**Lattice parameter a and minimum optical phonon frequency across crystals of space group P6_3/mmc that contain nitrogen**

The table lists lattice parameter a and minimum optical phonon frequency for 6 crystals of space group P6_3/mmc that contain nitrogen, calculated at the HSE06 level with the unnamed plane-wave code. The mean atomic mass requires no calculation beyond the formula.

```
crystal	a (Å)	mean atomic mass (u)	min. optical phonon at Γ (cm⁻¹)
CdWN2	2.9562	81	45.14
ZnWN2	2.8952	69	56.41
LuTaN2	3.1292	96	88.77
MgWN2	2.8981	59	92.95
YTaN2	3.1615	74	99.82
MoN	2.8242	55	124.46
```

The lattice parameter a is largest for YTaN2, at 3.1615 Å, and smallest for MoN, at 2.8242 Å. A larger lattice parameter a tends to go with a higher mean atomic mass.

An exception is MgWN2: its lattice parameter a is larger than that of ZnWN2 (2.8981 Å against 2.8952 Å), yet its mean atomic mass is lower (59 u against 69 u). Crystals that contain tungsten (3 in total) average 2.9165 Å in lattice parameter a, the others 3.0383 Å.